## Results for films with (100) faces: minimum direct gap, ionisation energy and electron affinity

Calculations with PBE in VASP 6.6.1 provided the minimum direct gap, ionisation energy and electron affinity of the 8 films with (100) faces collected in the following table. The crystal structures used in these calculations had previously been relaxed with r2SCAN.

| crystal | crystal structure | film | minimum direct gap (eV) | ionisation energy (eV) | electron affinity (eV) |
|---|---|---|---|---|---|
| KH2N(100) | P4_2/ncm | 12.4 Å | 2.036 | 3.48 | 1.4 |
| ZrO2(100) | P4_2/nmc | 3.6 Å | 3.661 | 6.12 | 2.6 |
| SiGe5(100) | I-4m2 | 4.0 Å, H-capped | 1.957 | 4.86 | 2.9 |
| SnPb2Se3(100) | Immm | 4.3 Å | 1.592 | 4.68 | 3.3 |
| SiSn(100) | Imm2 | 8.4 Å, H-capped | 1.120 | 4.54 | 3.4 |
| AlIn2As3(100) | I-4m2 | 10.5 Å | 0.890 | 4.93 | 4.1 |
| LaTaSiGeO8(100) | I-4m2 | 10.4 Å | 2.665 | 6.81 | 4.2 |
| GeO2(100) | Pbcn | 8.6 Å | 2.111 | 8.37 | 6.4 |

The table shows a tendency for the electron affinity to increase along with the ionisation energy, such that crystals with a higher ionisation energy mostly have a larger electron affinity. ZrO2(100) and SiSn(100) do not follow the tendency. The ionisation energy is 6.12 eV for ZrO2(100) and 4.54 eV for SiSn(100), so higher for ZrO2(100), while the electron affinity of ZrO2(100) (2.6 eV) is smaller than that of SiSn(100) (3.4 eV). Taken as a group, the 3 crystals that contain oxygen reach a mean ionisation energy of 7.10 eV. The mean for the rest of the table is 4.50 eV.